The formation energy and band gap given here for 8 crystals of space group Imma that contain oxygen were obtained by calculation, with PBEsol as the method and GPAW as the code. Unlike the other columns, the mean atomic mass comes from the formula of each crystal rather than from the calculations.

```json
[
  {"crystal": "AlCuSnO4", "formation energy (eV/atom)": -1.679, "band gap (eV)": 0.000, "mean atomic mass (u)": 39.0},
  {"crystal": "ZnCoSiO4", "formation energy (eV/atom)": -1.677, "band gap (eV)": 0.583, "mean atomic mass (u)": 30.9},
  {"crystal": "SiO2", "formation energy (eV/atom)": -2.756, "band gap (eV)": 5.516, "mean atomic mass (u)": 20.0},
  {"crystal": "InCuSnO4", "formation energy (eV/atom)": -1.226, "band gap (eV)": 0.000, "mean atomic mass (u)": 51.6},
  {"crystal": "BaZrGe2O7", "formation energy (eV/atom)": -2.345, "band gap (eV)": 2.157, "mean atomic mass (u)": 44.2},
  {"crystal": "MgZnSiO4", "formation energy (eV/atom)": -2.390, "band gap (eV)": 3.116, "mean atomic mass (u)": 26.0},
  {"crystal": "Al2CuS2O2", "formation energy (eV/atom)": -1.467, "band gap (eV)": 0.000, "mean atomic mass (u)": 30.5},
  {"crystal": "WO3", "formation energy (eV/atom)": -2.165, "band gap (eV)": 0.635, "mean atomic mass (u)": 58.0}
]
```

As a broad tendency, the crystals with a larger band gap are the ones with a lower formation energy, though not in every case. The comparison between ZnCoSiO4 and AlCuSnO4 departs from this pattern, since ZnCoSiO4 has the larger band gap, 0.583 eV against 0.000 eV, while its formation energy is higher, -1.677 eV/atom against -1.679 eV/atom. If the crystals that contain silicon are taken separately, their 3 values of band gap average 3.072 eV, whereas the others average 0.558 eV.